# Calculated minimum optical phonon frequency, elastic constant C44 and Poisson's ratio for crystals that contain arsenic

For 12 crystals that contain arsenic we have calculated the minimum optical phonon frequency, elastic constant C44 and Poisson's ratio with PET-MAD-S 1.6, and the runs were done in UPET 0.3.1. The results are tabulated below.

```
crystal             min. optical phonon at Γ (cm⁻¹)  C44 (GPa)  Poisson's ratio
InBAsP (P-4m2)                                   52      56.75            0.280
In5As2P3 (R3m)                                   34      23.93            0.305
ZnCdAsI (R3m)                                    44       7.85            0.315
AlB5As2P4 (P3m1)                                 81      83.09            0.185
Al3GaInAs5 (R3m)                                 42      32.25            0.262
AlTlAs2 (P4/mmm)                                 33       3.48            0.407
KSr2AsCl2 (P-6m2)                                53      11.47            0.302
As3Se2S (P-3m1)                                  68      31.18            0.367
Al5InSb4As2 (P3m1)                               32      25.58            0.277
AlIn4As2P3 (R3m)                                 35      26.60            0.296
CsAsTe2 (P4/mbm)                               -113       9.16            0.308
GaInAsP (P3m1)                                   60      28.67            0.276
```

On the whole, crystals with a higher Poisson's ratio have a lower elastic constant C44. The tendency is not without exceptions. Compare As3Se2S and KSr2AsCl2. Although As3Se2S has the higher Poisson's ratio (0.367, with 0.302 for KSr2AsCl2), its elastic constant C44 is higher, at 31.18 GPa against 11.47 GPa. Of the crystals listed, AlTlAs2 has the highest Poisson's ratio, at 0.407, whilst AlB5As2P4 has the lowest, at 0.185. Imaginary phonon frequencies are shown in the table as negative values. Any such value means the structure is unstable in the form given.